## Table of elastic constant C12, mean nearest-neighbour distance, transverse speed of sound and elastic constant C33 for crystals of space group R-3m

The elastic constant C12, mean nearest-neighbour distance, transverse speed of sound and elastic constant C33 given here for 14 crystals of space group R-3m were calculated, with PBEsol as the method and the unnamed code as the code.

```
crystal     C12 (GPa)  mean nearest-neighbour distance (Å)  transverse speed of sound (km/s)  C33 (GPa)
TaVC2          172.21                                2.129                              4.64      591.7
ZrW3C4         203.07                                2.185                              3.75      536.0
Ta2Al3Cu        77.96                                2.602                              3.67      373.3
Hf2Al3Ir        92.48                                2.715                              3.06      313.9
Mg8Te3Se4S      32.67                                2.770                              2.99      109.8
TiTaSi2         88.85                                2.522                              2.57      168.0
InCuO2          77.74                                1.910                              2.41      337.9
LiSbSe2         26.94                                2.798                              2.23       61.5
Cu4GeTe5        56.22                                2.713                              1.98      108.8
Cs2Sn2O3        21.18                                2.380                              1.89       32.9
CuAgSn          79.22                                2.579                              1.70      125.5
Ca3La3Cd2       24.57                                3.492                              1.44       50.0
K4PdPt           9.41                                3.249                              1.40       21.8
Cs4ZrHfI12       7.04                                3.112                              1.09       21.4
```

Ca3La3Cd2 has the largest mean nearest-neighbour distance in the table, 3.492 Å, and InCuO2 the smallest, 1.910 Å. In most cases, the crystal with the larger mean nearest-neighbour distance has the lower elastic constant C33.

Compare Hf2Al3Ir and Cs2Sn2O3: Hf2Al3Ir has a larger mean nearest-neighbour distance, 2.715 Å against 2.380 Å, and still its elastic constant C33 of 313.9 GPa is higher than the 32.9 GPa of Cs2Sn2O3. Although the mean nearest-neighbour distance of Ta2Al3Cu (2.602 Å) is close to that of CuAgSn (2.579 Å), their elastic constant C33 differs clearly, 373.3 GPa for Ta2Al3Cu and 125.5 GPa for CuAgSn.